Crystals that contain magnesium: volume per atom and shear modulus

For 13 crystals that contain magnesium we have calculated the volume per atom and shear modulus with r2SCAN, using the unnamed plane-wave code, and the results are collected in the following table.

| crystal | volume per atom (Å³) | shear modulus (GPa) |
|---|---|---|
| RbMgBi (P4/nmm) | 36.0 | 13 |
| Mg2Cd2TeSe3 (P3m1) | 29.3 | 15 |
| Li2MgHg (P4/mmm) | 18.6 | 19 |
| MgIn4HgS8 (F-43m) | 23.0 | 25 |
| Mg3Te2Se (Immm) | 24.4 | 37 |
| Mg3InC (Pm-3m) | 17.8 | 43 |
| Mg2Ge (antifluorite) | 21.5 | 50 |
| Mg2Si (antifluorite) | 21.2 | 51 |
| Sr3MgO4 (P4/mmm) | 15.6 | 62 |
| Lu2MgHfO6 (R3) | 12.4 | 77 |
| Ca3MgO4 (P4/mmm) | 12.8 | 87 |
| Mg2C (antifluorite) | 13.3 | 89 |
| Mg2SnO4 (Pbam) | 11.1 | 90 |

The shear modulus spans a range from 13 GPa for RbMgBi up to 90 GPa for Mg2SnO4. A larger volume per atom mostly goes together with a lower shear modulus in this table, although some crystals depart from this. The tendency does not hold for Mg3Te2Se and Li2MgHg. Here the crystal with the larger volume per atom, Mg3Te2Se (24.4 Å³ against 18.6 Å³), has the higher shear modulus: 37 GPa against 19 GPa.